The band gaps of crystals that contain cadmium from calculation

The table lists the calculated band gaps of 12 crystals that contain cadmium, obtained with HSE06 in VASP. The calculations use structures previously relaxed with PBE. The mean atomic mass is not computed but derived from the chemical formula.

| crystal | band gap (eV) | mean atomic mass (u) |
|---|---|---|
| Ca2MgCdF8 (Pmm2) | 6.9 | 31 |
| MgCdS2 (R3m) | 2.9 | 50 |
| Sc2CdSe4 (P-42m) | 2.7 | 74 |
| ZnCdSnO4 (Pmc2_1) | 2.0 | 51 |
| Cd3SeS2 (I-4m2) | 1.8 | 80 |
| MgCdPb2O6 (R3) | 1.5 | 65 |
| ZnCdO2 (Cm) | 1.4 | 52 |
| MgZnCd2S4 (Pmmm) | 1.3 | 55 |
| CdPbTe2 (R-3m) | 0.3 | 144 |
| CdHgIr2O6 (Amm2) | 0.0 | 79 |
| MgCd5As4 (P-42m) | 0.0 | 89 |
| Cd2TeS (P4/mmm) | 0.0 | 96 |

Where the mean atomic mass is higher, the band gap is mostly smaller. One exception is Sc2CdSe4, whose mean atomic mass (74 u) is higher than that of ZnCdO2 (52 u) while its band gap (2.7 eV) is larger than that of ZnCdO2 (1.4 eV).